Calculations with PET-OMat-S in UPET 0.3.1 give the distance to the site's neighbours and change in volume per atom of the 15 tungsten-doped crystals shown in the table.

\begin{tabular}{lrrrr}
\hline
crystal & crystal structure & defect & mean distance to neighbours (Å) & change in volume (\%) \\
\hline
ZrHfN2 & P4/mmm & W-doped, −0.8\% biaxial strain in the (001) plane, cell of 32 atoms & 2.2415 & -0.61 \\
Ti & P6/mmm & W-doped, cell of 48 atoms & 2.8644 & -0.18 \\
Hf3N2 & R-3m & W-doped, cell of 35 atoms & 2.2828 & -1.24 \\
InN & wurtzite & W-doped, cell of 36 atoms & 1.9243 & 1.57 \\
TaNbO5 & Pm & W-doped, cell of 28 atoms & 2.0026 & 0.11 \\
Nb & bcc & W-doped, cell of 32 atoms & 2.8329 & -0.44 \\
Ta2O5 & Pbam & W-doped, cell of 28 atoms & 1.9407 & -1.54 \\
VO2 & P4\_2/mnm & W-doped, cell of 24 atoms & 1.9435 & 3.43 \\
BaTiO3 & P4mm & W-doped, cell of 40 atoms & 2.0367 & -0.77 \\
LiTaO3 & R3c & W-doped, cell of 40 atoms & 2.0042 & 0.04 \\
ZrTiH2 & Pmmm & W-doped, cell of 32 atoms & 1.8455 & -0.92 \\
HfO2 & P4\_2/nmc & W-doped, cell of 48 atoms & 2.1033 & -0.46 \\
Nb4O5 & P4\_2/nmc & W-doped, cell of 36 atoms & 2.1507 & -0.14 \\
PbTe & rock salt & W-doped, cell of 32 atoms & 2.8917 & -2.39 \\
VFeBi & half-Heusler & W-doped, cell of 24 atoms & 2.5399 & 0.67 \\
\hline
\end{tabular}

Knowing the distance to the site's neighbours of a crystal in this table says little about its change in volume per atom. The largest distance to the site's neighbours in the table belongs to W-doped PbTe, with 2.8917 Å. The smallest belongs to W-doped ZrTiH2, with 1.8455 Å. The 7 crystals that contain oxygen have a mean distance to the site's neighbours of 2.0260 Å. The others have a mean of 2.4279 Å.